Calculations with r2SCAN in the unnamed code provided the volume per atom, density and net spin moment per atom of 10 crystals that contain oxygen, which are summarized in the table below. The mean atomic mass requires no calculation of the crystal. It is obtained from the formula alone.

<table>
<tr><th>crystal</th><th>structure</th><th>volume per atom (Å³)</th><th>density (g/cm³)</th><th>mean atomic mass (u)</th><th>net moment per atom (μB)</th></tr>
<tr><td>Gd4BiSbO4</td><td>Pmmn</td><td>20.54</td><td>8.3</td><td>102</td><td>2.8</td></tr>
<tr><td>SrEuO2</td><td>P2/m</td><td>16.66</td><td>6.8</td><td>68</td><td>1.7</td></tr>
<tr><td>Gd3GaO6</td><td>R3</td><td>13.53</td><td>7.8</td><td>64</td><td>2.1</td></tr>
<tr><td>Gd2CuO4</td><td>I4/mmm</td><td>12.75</td><td>8.2</td><td>63</td><td>2.0</td></tr>
<tr><td>MnBiO3</td><td>R3</td><td>12.30</td><td>8.4</td><td>62</td><td>0.2</td></tr>
<tr><td>TiBiO3</td><td>cubic perovskite</td><td>12.22</td><td>8.3</td><td>61</td><td>0.1</td></tr>
<tr><td>BaSrCo4O6</td><td>C2/m</td><td>13.94</td><td>5.5</td><td>46</td><td>0.3</td></tr>
<tr><td>NbVO4</td><td>Pmn2_1</td><td>12.15</td><td>4.7</td><td>35</td><td>0.3</td></tr>
<tr><td>Cr2GeO4F2</td><td>Pnma</td><td>10.95</td><td>4.7</td><td>31</td><td>0.7</td></tr>
<tr><td>FeBO3</td><td>R-3c</td><td>9.04</td><td>4.2</td><td>23</td><td>1.0</td></tr>
</table>

There is a general tendency for the mean atomic mass to be higher in crystals whose volume per atom is larger. An exception is found in BaSrCo4O6 and Gd2CuO4. The volume per atom is 13.94 Å³ for BaSrCo4O6 and 12.75 Å³ for Gd2CuO4, so BaSrCo4O6 has the larger volume per atom, while its mean atomic mass, 46 u, is lower than that of Gd2CuO4, 63 u.